For 7 crystals of space group P-3m1, the formation energies were calculated with LDA using CP2K, and the results are collected in the table below. The mean atomic mass listed in the table is not a result of the calculations but follows directly from the chemical formula.

| crystal | mean atomic mass (u) | formation energy (eV/atom) |
|---|---|---|
| InGe2SbTe5 | 113.3 | −0.13 |
| Al2Ge2Te5 | 93.0 | −0.24 |
| Al2Ge2Se5 | 66.0 | −0.54 |
| Al2Ge2S5 | 39.9 | −0.79 |
| ScSe | 62.0 | −1.60 |
| Al2Ge2O5 | 31.0 | −2.00 |
| AlGaIn2O4 | 48.8 | −2.06 |

In most cases, a higher formation energy is accompanied by a higher mean atomic mass. Compared with ScSe, Al2Ge2S5 has the higher formation energy (−0.79 eV/atom against −1.60 eV/atom) and nevertheless the lower mean atomic mass (39.9 u against 62.0 u), contrary to the tendency. The highest formation energy in the table belongs to InGe2SbTe5, at −0.13 eV/atom, while the lowest is that of AlGaIn2O4, at −2.06 eV/atom.